# Debye temperature, effective electron mass, formation energy and shear modulus across crystals that contain oxygen

The table below lists Debye temperature, effective electron mass, formation energy and shear modulus for 12 crystals that contain oxygen. All values are calculated, using PBEsol in VASP. One caveat: some of these crystals exist only on paper. Whether all of them can be made is not shown by these calculations.

```
crystal,elastic Debye temperature (K),electron mass (mₑ),formation energy (eV/atom),shear modulus (GPa)
Mg3Zn2CdO6 (P31m),413.20,0.22,-2.020,37
MgAlGaO4 (Imma),691.72,0.32,-2.665,88
CdP2O6 (P-31m),651.22,0.36,-1.974,90
PbSb2O6 (P-31m),351.30,0.40,-1.518,46
LuYO3 (R32),418.58,0.43,-3.621,68
RbO (Immm),202.10,0.66,-1.091,11
Sc2AlInSi4O14 (C2),576.90,0.69,-2.946,57
Mg6WSeO12 (R-3),608.66,0.73,-2.334,77
SrMnSeO6 (P312),493.05,0.79,-1.750,56
TaNbIn2O8 (P2),447.07,1.14,-2.398,68
SrCrO4 (I4_1/amd),323.34,1.34,-2.465,21
SrCaMg2O8 (P-1),475.94,1.72,-1.878,38
```

For shear modulus, CdP2O6 is at the top with 90 GPa. RbO is at the bottom with 11 GPa. If you sort by shear modulus, the Debye temperature mostly rises along with it. A higher shear modulus tends to mean a higher Debye temperature.

The trend breaks for LuYO3 and SrMnSeO6. Their shear moduli are 68 GPa and 56 GPa, their Debye temperatures 418.58 K and 493.05 K. So LuYO3 has the higher shear modulus but a lower Debye temperature. Group the crystals by whether they contain strontium. The 3 that do have a mean shear modulus of 38 GPa. The others come to 60 GPa.